## Point defects in crystals that contain silicon: change in volume per atom, maximum gap near the Fermi level and distance to the site's neighbours

The table below lists change in volume per atom, maximum gap near the Fermi level and distance to the site's neighbours for 16 point defects in crystals that contain silicon, calculated with r2SCAN in VASP.

```
crystal    crystal structure                      defect  change in volume (%)  max. gap near the Fermi level (eV)  mean distance to neighbours (Å)
Si2Ge                     Pm   B-doped, cell of 24 atoms                -3.465                                0.56                           2.1195
Si9Ge                     Cm   P-doped, cell of 30 atoms                -0.922                                0.80                           2.3375
SrSiO3      cubic perovskite  Ag-doped, cell of 40 atoms                -0.586                                3.68                           2.5953
Si5SnC6                 P3m1                     4.17% N                -0.436                                0.98                           1.9475
SiC                 wurtzite   N-doped, cell of 36 atoms                -0.358                                2.77                           1.9085
Si4Sn                   C2/m                    16.7% Bi                 0.457                                0.41                           2.6925
KAlSiO4                 P6_3                     4.17% N                 0.753                                3.87                           1.7599
TiSi3O8                 P2/m                     6.25% N                 0.911                                1.45                           1.8222
Si2GeSnO8                 Pm                     6.25% N                 0.939                                1.68                           1.8552
Si7Ge5                    Cm                    7.14% Al                 0.981                                0.57                           2.4511
Si4SnC5                 P3m1                    8.33% Ga                 1.009                                1.71                           2.0416
SiGeO4               P-42_1m  Ga-doped, cell of 24 atoms                 1.110                                4.03                           1.9357
TiSiC2                   R3m   B-doped, cell of 28 atoms                 1.111                                0.89                           2.0753
Si                   diamond                    6.25% Sb                 3.054                                0.40                           2.5516
SiO2                      C2                     12.5% N                 3.218                                4.01                           1.6822
SiGe                    C2/m                    16.7% Sb                 4.176                                0.69                           2.6056
```

The table shows a tendency for maximum gap near the Fermi level to be smaller where distance to the site's neighbours is larger. Ag-doped SrSiO3 and Si5SnC6 with 4.17% N do not fit this pattern. Distance to the site's neighbours is larger for Ag-doped SrSiO3 (2.5953 Å against 1.9475 Å), while its maximum gap near the Fermi level is larger (3.68 eV against 0.98 eV). Of all entries, Ga-doped SiGeO4 shows the largest maximum gap near the Fermi level and Si with 6.25% Sb the smallest: 4.03 eV against 0.40 eV. For Si5SnC6 with 4.17% N and Ga-doped SiGeO4, distance to the site's neighbours is nearly equal at 1.9475 Å and 1.9357 Å, while maximum gap near the Fermi level differs clearly, 0.98 eV against 4.03 eV. Mean maximum gap near the Fermi level is 3.12 eV for the 6 crystals that contain oxygen and 0.98 eV for the rest.